The table holds 13 crystals that contain sodium. It lists their formation energy, volume per atom and band gap. VASP 6.6.1 was used to compute these with revTPSS.

| crystal | structure | formation energy (eV/atom) | volume per atom (Å³) | band gap (eV) |
|---|---|---|---|---|
| Na2SnPbO4 | P-6m2 | -1.3625 | 16.062 | 0.0 |
| NaSnSb | P4/nmm | -0.1591 | 32.603 | 0.0 |
| NaSbSe2 | Pmmn | -0.6753 | 25.550 | 0.2 |
| NaLiSb2Se4 | Pmm2 | -0.6658 | 24.295 | 0.2 |
| Na3P | ReO3 type | -0.2375 | 41.910 | 0.5 |
| KNaNbBiO6 | F-43m | -1.7082 | 13.816 | 0.6 |
| RbNaS3 | Cmc2_1 | -0.7878 | 28.600 | 1.5 |
| Na3NbS4 | I-43m | -1.1166 | 22.614 | 1.9 |
| Na2TaNbO6 | Fm-3m | -2.5255 | 12.479 | 2.0 |
| Na3SbS4 | I-43m | -0.8417 | 22.994 | 2.1 |
| Na2CdSe2O6 | R-3m | -1.1733 | 14.904 | 3.9 |
| Na2HCl | R-3m | -1.0344 | 18.589 | 4.5 |
| NaHF2 | R-3m | -2.1486 | 12.098 | 7.3 |

Of all crystals here, Na3P has the largest volume per atom. Its value is 41.910 Å³. The smallest volume per atom is that of NaHF2, at 12.098 Å³. The formation energy mostly grows with the volume per atom. A few crystals may break this pattern. Compare RbNaS3 with NaLiSb2Se4. The volume per atom is larger for RbNaS3, at 28.600 Å³ against 24.295 Å³. The formation energy of RbNaS3, -0.7878 eV/atom, is nevertheless lower than that of NaLiSb2Se4, -0.6658 eV/atom. The 4 crystals that contain oxygen have a mean volume per atom of 14.315 Å³. The remaining crystals average 25.473 Å³.